**Results on Poisson's ratio, density of states near the Fermi level and minimum optical phonon frequency for crystals that contain titanium**

Listed here are 15 crystals that contain titanium with their Poisson's ratio, density of states near the Fermi level and minimum optical phonon frequency, each obtained from a PBEsol calculation in VASP.

```
crystal            Poisson's ratio  DOS within 0.2 eV of the Fermi level (states/eV per atom)  min. optical phonon at Γ (cm⁻¹)
ZrTiSi (P4/nmm)             0.2944                                                        0.9                           144.14
TiNb2C3 (Immm)              0.2134                                                        0.3                           192.42
TiCu4Pt (F-43m)             0.3233                                                        0.4                            75.29
HfTiN (Pmn2_1)              0.2778                                                        0.5                            55.77
TiCr2WC2 (P4mm)             0.2562                                                        0.6                           144.61
TiMo3 (P2/m)                0.3311                                                        0.8                           185.88
ScTi2N (P6_3/mmc)           0.2616                                                        1.1                            59.22
TiNb2N3 (I4/mmm)            0.2751                                                        0.5                           124.85
ZrTiN (Pmn2_1)              0.2751                                                        0.5                            60.43
TiMo2 (I4/mmm)              0.3056                                                        0.8                           225.94
TiMoGe (P3m1)               0.4258                                                        0.7                           138.63
Ti2N (P-31m)                0.2892                                                        0.8                           174.01
Ti2Ni3S2 (R-3m)             0.3209                                                        0.9                           -98.43
Ti3InC (Pm-3m)              0.2402                                                        0.7                           169.16
HfTi2C3 (Immm)              0.2140                                                        0.2                           215.76
```

As far as this table goes, knowing the minimum optical phonon frequency says little about the Poisson's ratio. Where the phonon table shows a negative frequency, the frequency is in fact imaginary. This indicates that the structure is not stable in its present form.